We calculated the maximum gap near the Fermi level and distance to the site's neighbours of 10 point defects in crystals that contain silver with GFN1-xTB, using tblite 0.8.0. The table shows the results.

```
crystal,crystal structure,defect,max. gap near the Fermi level (eV),mean distance to neighbours (Å)
CuAgHgI4,P222,"Sb-doped, cell of 28 atoms",2.171,2.915
Ag4Br3Cl,Pm-3m,"Pb-doped, cell of 32 atoms",1.897,2.905
MgAg6Cl8,Fm-3m,"Se-doped, cell of 30 atoms",1.395,2.695
ZnAg2I4,Pmn2_1,"Hg-doped, cell of 28 atoms",3.023,2.805
AgI,zinc blende,"Na-doped, cell of 32 atoms",2.737,2.954
AgBr,wurtzite,"Cl-doped, cell of 48 atoms",2.613,2.644
Ag2BrCl,R-3m,"12.5% Zn, −1.5% biaxial strain in the (0001) plane",1.163,2.894
Ag3Br2Cl,P-3m1,"Zn-doped, cell of 24 atoms",1.175,2.898
AgCl,rock salt,25% S,1.050,2.742
Cu5AgI6,Pm,16.7% Te,2.508,2.585
```

- Comparing the maximum gap near the Fermi level with the distance to the site's neighbours across the table reveals no clear pattern.
- On average, the maximum gap near the Fermi level is 1.336 eV for the 5 crystals that contain chlorine and 2.610 eV for the rest.
- Hg-doped ZnAg2I4 has the largest maximum gap near the Fermi level in the table, 3.023 eV, and AgCl with 25% S has the smallest, 1.050 eV.